Crystals that contain cobalt and their degrees of spin polarisation near the Fermi level

In this section I turn to 11 crystals that contain cobalt. Their degrees of spin polarisation near the Fermi level, as listed below, come from calculations with PBEsol that I carried out in VASP. Unlike the other columns, the mean atomic mass requires no calculation of the kind described here, since it is fixed by the formula.

| crystal | degree of spin polarisation (%) | mean atomic mass (u) |
|---|---|---|
| ZrCo2Pt2 (I4/mmm) | 49 | 119.85 |
| Co3Pt3Mo2 (Pmmm) | 18 | 119.24 |
| Y2MnCoPb2 (P-4m2) | 31 | 117.68 |
| HfCoNiSi2 (I-4m2) | 10 | 70.46 |
| FeCo3 (Cu3Au type) | 61 | 58.16 |
| MnCo (P4/mmm) | 33 | 56.94 |
| MnFe2Co (P4/mmm) | 8 | 56.39 |
| Gd2TiCoO6 (Fm-3m) | 60 | 51.73 |
| Mn4Co4CS (P4/mmm) | 76 | 49.96 |
| Fe4Co4CN (P4/mmm) | 28 | 48.51 |
| Mn4Co4CO (P4/mmm) | 35 | 48.35 |

The degree of spin polarisation near the Fermi level ranges from 8 % for MnFe2Co to 76 % for Mn4Co4CS. Between mean atomic mass and degree of spin polarisation near the Fermi level the table shows no evident connection. I find ZrCo2Pt2 and Co3Pt3Mo2 almost equal in mean atomic mass (119.85 u and 119.24 u), yet far apart in degree of spin polarisation near the Fermi level (49 % and 18 %). I should add that these calculations say nothing about whether each of these crystals can actually be made. Some are known only from calculations.